# Table: Fermi velocity and density of states near the Fermi level for crystals of two elements

All values below come from LAK calculations in VASP and give the Fermi velocity and density of states near the Fermi level of 11 crystals of two elements. The crystal structures come from an earlier relaxation with r2SCAN.

```
crystal	mean Fermi velocity (×10⁵ m/s)	DOS within 0.2 eV of the Fermi level (states/eV per atom)
PdGe (NiAs type)	9.21	0.36
PtGe (NiAs type)	9.10	0.39
Al3Ir (R-3m)	6.86	0.36
MoB (Cmcm)	6.19	0.41
CoP (rock salt)	5.51	0.63
Ta2F (Fmmm)	5.38	0.54
RhRu3 (Pmm2)	5.23	0.86
Pd2Mo (Immm)	4.89	0.64
TiPd2 (Immm)	4.21	0.45
TiAg3 (P4/mmm)	4.08	0.75
AgW3 (P2/m)	3.87	0.60
```

Sorting by density of states near the Fermi level roughly reverses the order by Fermi velocity: the higher the density of states near the Fermi level, the lower the Fermi velocity, on the whole. Exceptions exist, among them RhRu3 and AgW3. The density of states near the Fermi level of RhRu3 is higher (0.86 states/eV per atom versus 0.60 states/eV per atom), while its Fermi velocity is higher (5.23 ×10⁵ m/s versus 3.87 ×10⁵ m/s). Compare also CoP with TiPd2: the higher density of states near the Fermi level belongs to CoP at 0.63 states/eV per atom, against 0.45 states/eV per atom for TiPd2, yet CoP has the higher Fermi velocity, 5.51 ×10⁵ m/s against 4.21 ×10⁵ m/s.